## Calculated values: density and effective electron mass of crystals that contain nitrogen

Below are 11 crystals that contain nitrogen with their density and effective electron mass. The values come from calculations with TPSS, run in VASP.

| crystal | structure | density (g/cm³) | electron mass (mₑ) |
|---|---|---|---|
| SrCN2 | R-3m | 3.026 | 0.6 |
| AlN | wurtzite | 3.231 | 0.3 |
| Ca2ZnN2 | I4/mmm | 3.560 | 1.2 |
| Sc5InN6 | P-6m2 | 4.246 | 0.6 |
| Sr2ZnN2 | I4/mmm | 4.649 | 0.3 |
| GaAlN2 | P-4m2 | 4.678 | 0.2 |
| ScInN2 | Pmc2_1 | 5.116 | 0.3 |
| Ba2ZnN2 | I4/mmm | 5.421 | 0.8 |
| Ga5InN6 | P3m1 | 6.158 | 0.1 |
| YScInN3 | P3m1 | 6.194 | 0.5 |
| ScInN2 | R-3m | 6.399 | 0.7 |

The effective electron mass ranges from 0.1 mₑ for Ga5InN6 to 1.2 mₑ for Ca2ZnN2. In this table, the density does not clearly track the effective electron mass. Along Ca2ZnN2 1.2 mₑ, Sr2ZnN2 0.3 mₑ, Ba2ZnN2 0.8 mₑ, one element is replaced by the next one down its group. The effective electron mass does not move the same way each time. Crystals that contain zinc, 3 of them, have a mean effective electron mass of 0.8 mₑ. The remaining ones have a mean of 0.4 mₑ.